The table holds calculated elastic constant C44, lattice parameter a and density. It covers 14 crystals of space group P6_3/mmc that contain nitrogen. The calculations used PET-OMAD-S in UPET.

```json
[
  {"crystal": "NbMoN2", "C44 (GPa)": 232, "a (Å)": 2.8603, "density (g/cm³)": 8.83},
  {"crystal": "WN2", "C44 (GPa)": 221, "a (Å)": 2.9029, "density (g/cm³)": 12.44},
  {"crystal": "MoN2", "C44 (GPa)": 200, "a (Å)": 2.8826, "density (g/cm³)": 7.38},
  {"crystal": "TiMoN2", "C44 (GPa)": 199, "a (Å)": 2.8250, "density (g/cm³)": 7.43},
  {"crystal": "AlCN2", "C44 (GPa)": 153, "a (Å)": 2.9405, "density (g/cm³)": 3.14},
  {"crystal": "Hf4AlN3", "C44 (GPa)": 132, "a (Å)": 3.1705, "density (g/cm³)": 12.12},
  {"crystal": "AlW2N", "C44 (GPa)": 95, "a (Å)": 2.8285, "density (g/cm³)": 13.43},
  {"crystal": "Hf2SN2", "C44 (GPa)": 77, "a (Å)": 3.5552, "density (g/cm³)": 9.97},
  {"crystal": "RuMoN2", "C44 (GPa)": 75, "a (Å)": 2.8635, "density (g/cm³)": 9.61},
  {"crystal": "GaCN2", "C44 (GPa)": 53, "a (Å)": 3.2320, "density (g/cm³)": 4.19},
  {"crystal": "Li3N", "C44 (GPa)": 48, "a (Å)": 3.5245, "density (g/cm³)": 1.72},
  {"crystal": "AlSn2N", "C44 (GPa)": 20, "a (Å)": 3.2604, "density (g/cm³)": 6.36},
  {"crystal": "GaSn2N", "C44 (GPa)": 15, "a (Å)": 3.2744, "density (g/cm³)": 7.13},
  {"crystal": "TlCN2", "C44 (GPa)": 13, "a (Å)": 3.8942, "density (g/cm³)": 6.15}
]
```

In most cases a larger lattice parameter a goes with a lower elastic constant C44. This is a tendency, not a law. An exception: WN2 has a larger lattice parameter a than AlW2N (2.9029 Å against 2.8285 Å). Its elastic constant C44 is higher all the same (221 GPa against 95 GPa). Split the table. The 4 crystals that contain molybdenum average 176 GPa in elastic constant C44. The others average 83 GPa.